Below are the band gaps of 10 crystals of space group Amm2. These were computed, not measured. We used HSEsol as run in the unnamed plane-wave code. The geometries came from an earlier relaxation with PBEsol. The mean atomic mass came from the formula alone, not from the calculations.

```
crystal    band gap (eV)  mean atomic mass (u)
In3BBiAs3            0.0                  98.6
KLaTi2O6             3.3                  37.0
Ag5S4NCl2            1.5                  62.7
BaSrTi2O6            3.5                  41.7
ScVPb2O6             3.0                  60.6
WSnO5                1.2                  54.6
TiTaNbN3             0.0                  60.6
WMoO5                0.0                  51.4
TaNbVN3              0.0                  61.1
BaSrHf2O6            5.2                  67.8
```

The mean atomic mass was almost equal for ScVPb2O6 (60.6 u) and TaNbVN3 (61.1 u). The band gap was not: 3.0 eV and 0.0 eV. In these crystals, the band gap did not follow the mean atomic mass in any clear way. The 6 crystals that contain oxygen had a mean band gap of 2.7 eV. The others averaged 0.4 eV.

These calculations did not show whether every crystal here can be made. Some exist only on paper.